Table of mean nearest-neighbour distance and density for crystals of space group P6_3/mmc

In this round I calculated mean nearest-neighbour distance and density for 11 crystals of space group P6_3/mmc using VASP with LDA, and I list the values here. I list the mean atomic mass for reference. It comes from the chemical formula, not from the calculations.

\begin{tabular}{lrrr}
\hline
crystal & mean atomic mass (u) & mean nearest-neighbour distance (Å) & density (g/cm³) \\
\hline
ZnPd3 & 96.2 & 2.6832 & 11.49 \\
HfMn2 & 96.1 & 2.5063 & 12.17 \\
HfC & 95.3 & 2.1889 & 11.12 \\
LaRu3SiGe & 90.5 & 2.5740 & 9.09 \\
CuSe & 71.3 & 2.3225 & 6.27 \\
Al3Pt & 69.0 & 2.4956 & 7.37 \\
Al3Ir & 68.3 & 2.6433 & 8.07 \\
BSb & 66.3 & 2.1326 & 4.96 \\
ZrAlNi2 & 58.9 & 2.4754 & 7.04 \\
RuB2 & 40.9 & 1.9464 & 7.87 \\
LiNbO2 & 33.0 & 2.0864 & 5.99 \\
\hline
\end{tabular}

Broadly, a crystal with a larger mean nearest-neighbour distance also has a higher mean atomic mass in these results. I note an exception in Al3Ir compared with HfC: its mean nearest-neighbour distance is larger (2.6433 Å versus 2.1889 Å), while its mean atomic mass is lower (68.3 u versus 95.3 u). The mean nearest-neighbour distance ranges from 1.9464 Å for RuB2 to 2.6832 Å for ZnPd3. HfMn2 and Al3Pt have nearly the same mean nearest-neighbour distance (2.5063 Å and 2.4956 Å), yet their mean atomic mass differs clearly, at 96.1 u against 69.0 u.